Below: distance to the site's neighbours and change in volume per atom for 13 point defects in crystals that contain silicon, as calculated with PET-OMAD-S in UPET.

```
crystal,crystal structure,defect,mean distance to neighbours (Å),change in volume (%)
SiGe3,P3m1,4.17% As,2.499,0.403
Si3C,P3m1,"N-doped, cell of 36 atoms",2.021,0.218
SiGe,Pmm2,"Bi-doped, cell of 32 atoms",2.659,2.388
SiSn,P3m1,"Ge-doped, cell of 24 atoms",2.513,0.591
Ta3WSi2,C2,8.33% As,2.621,0.332
TiSi2,Fddd,8.33% Nb,2.684,0.408
SiGePbC,R3m,25% N,1.767,1.315
NbSi7C8,P3m1,4.76% Ga,2.011,0.909
SiC,P6_3mc,"N-doped, cell of 32 atoms",1.915,-0.620
TaNbSi2,Pmm2,6.25% Ga,2.847,-0.326
PtSi,Pnma,25% Sn,2.774,7.883
NbSiC2,P6_3mc,"Ta-doped, cell of 32 atoms",2.068,0.038
ZrFePdSi2,I-4m2,"Mo-doped, cell of 25 atoms",3.003,-1.586
```

No clear relation between the change in volume per atom and the distance to the site's neighbours was seen in this table. The change in volume per atom was largest for PtSi with 25% Sn (7.883 %) and smallest for Mo-doped ZrFePdSi2 (-1.586 %).